Table of band gap, ionisation energy and electron affinity for films with (11-20) faces

Values of band gap, ionisation energy and electron affinity for 7 films with (11-20) faces. They were calculated in the unnamed code with HISS+SOC. The calculations use structures relaxed beforehand with HSE06.

| crystal | crystal structure | film | band gap (eV) | ionisation energy (eV) | electron affinity (eV) |
|---|---|---|---|---|---|
| GaCdSbSe(11-20) | R3m | 15.1 Å | 1.62 | 5.40 | 3.78 |
| Hf2CN4(11-20) | P-3m1 | 5.3 Å | 3.05 | 5.83 | 2.78 |
| ScInSe2(11-20) | R3m | 3.8 Å | 2.92 | 6.14 | 3.22 |
| Zn4CdTeSe4(11-20) | R3m | 6.1 Å | 2.84 | 6.24 | 3.40 |
| InBiO3(11-20) | R3c | 8.8 Å | 4.02 | 7.30 | 3.28 |
| CdSnO3(11-20) | R3c | 5.5 Å | 3.23 | 7.64 | 4.41 |
| BaNiF6(11-20) | R-3m | 3.7 Å | 5.13 | 11.22 | 6.09 |

Band gap and ionisation energy tend to rise together. Where the band gap is larger, the ionisation energy is mostly higher. Hf2CN4(11-20) goes against this: its band gap is larger than that of Zn4CdTeSe4(11-20) (3.05 eV against 2.84 eV), yet its ionisation energy is lower (5.83 eV against 6.24 eV). Ionisation energy ranges from 5.40 eV for GaCdSbSe(11-20) to 11.22 eV for BaNiF6(11-20).